Crystals of space group P3m1: volume per atom and elastic constant C13

The table lists the volume per atom and elastic constant C13 of 6 crystals of space group P3m1, calculated with SevenNet-l3i5 in SevenNet 0.13.0.

| crystal | volume per atom (Å³) | C13 (GPa) |
|---|---|---|
| LiBS2 | 15.04 | 20.9 |
| AlCo2Ag2Bi | 17.93 | 53.5 |
| ZrNbC | 15.83 | 90.1 |
| MgZn2CuO4 | 12.20 | 92.2 |
| Al3Ni2Cu3Pd4 | 13.39 | 112.5 |
| TiAlCo8W2 | 12.05 | 159.2 |

The elastic constant C13 and the volume per atom broadly run in opposite directions: crystals with a higher elastic constant C13 generally have a smaller volume per atom. Compare AlCo2Ag2Bi with LiBS2: the elastic constant C13 is 53.5 GPa against 20.9 GPa, so higher for AlCo2Ag2Bi, while the volume per atom of AlCo2Ag2Bi is larger, 17.93 Å³ against 15.04 Å³. Values of volume per atom range from 12.05 Å³ for TiAlCo8W2 to 17.93 Å³ for AlCo2Ag2Bi.